**Calculated surface energy and mean nearest-neighbour distance of films that contain silicon**

The table lists the surface energy and mean nearest-neighbour distance of 12 films that contain silicon, as calculated at the PET-OMat-S level with UPET 0.3.1.

| crystal | crystal structure | film | surface energy (J/m²) | mean nearest-neighbour distance (Å) |
|---|---|---|---|---|
| TiFe2Si(110) | Heusler | 9.9 Å | 2.590 | 2.4258 |
| Hf2Si(100) | I4/mcm | 9.8 Å | 2.354 | 2.6934 |
| HfFeSi(010) | Pnma | 3.9 Å | 2.275 | 2.3316 |
| TaSi2(0001) | P6_222 | 4.4 Å | 1.961 | 2.5541 |
| NiSi(001) | Pmmn | 18.7 Å | 1.902 | 2.3552 |
| Ti2Pt2SiGe(11-20) | R3m | 4.2 Å | 1.772 | 2.4555 |
| HfSiSe(100) | P4/nmm | 5.4 Å | 1.633 | 2.6444 |
| NiRuSiGe(100) | P2_1 | 9.4 Å | 1.454 | 2.4072 |
| IrRuSi4(11-20) | R-3m | 4.0 Å | 1.242 | 2.3751 |
| Si2CN4(100) | Aea2 | 8.3 Å | 1.207 | 1.4827 |
| CoNiSiGe(110) | Pmm2 | 4.4 Å | 0.945 | 2.3647 |
| CaLi4MgSi2(11-20) | R3m | 9.0 Å | 0.686 | 2.6136 |

The highest surface energy in the table is found for TiFe2Si(110) (2.590 J/m²), and the lowest for CaLi4MgSi2(11-20) (0.686 J/m²). For the crystals listed, the mean nearest-neighbour distance does not follow the surface energy in any evident way. For the 3 entries that contain hafnium, the surface energy averages 2.087 J/m². The remaining entries average 1.529 J/m².